Computed density of states near the Fermi level and work function for films that contain cobalt

For this numerical experiment the density of states near the Fermi level and work function of 9 films that contain cobalt were calculated with PBE, using GPAW, and the results are collected in the following table. The structures used here were not relaxed in the present calculations but had previously been relaxed with PBEsol.

```
crystal          crystal structure                    film  DOS within 0.2 eV of the Fermi level (states/eV per atom)  work function (eV)
CoPt(001)                        –  9 Å, Pt at the surface                                                       1.22                5.31
Al2CoRu(110)                P4/mmm                   6.2 Å                                                       1.11                4.79
Fe3Co(110)                  P4/mmm                   7.9 Å                                                       0.80                4.85
CoSi2(111)                       –  9 Å, Si at the surface                                                       0.69                5.14
CoSn2(101)                       –  8 Å, Sn at the surface                                                       0.68                4.27
Al2CoCu(110)                P4/mmm                   6.1 Å                                                       0.67                4.66
Co2PtRuSi4(001)                  –  9 Å, Pt at the surface                                                       0.66                4.76
CoS2(001)                     Pa-3                  10.8 Å                                                       0.56                4.77
AlCo2Si2(11-20)              P-3m1                   7.8 Å                                                       0.55                4.71
```

Within the table, CoPt(001) has the largest work function, at 5.31 eV, while CoSn2(101) has the smallest, at 4.27 eV. The density of states near the Fermi level and the work function broadly rise together: crystals whose density of states near the Fermi level is higher usually also have a larger work function. Not all crystals follow the trend, as CoSn2(101) and CoS2(001) show. The density of states near the Fermi level is higher for CoSn2(101) (0.68 states/eV per atom versus 0.56 states/eV per atom), but the work function of CoSn2(101), 4.27 eV, is smaller than that of CoS2(001), 4.77 eV.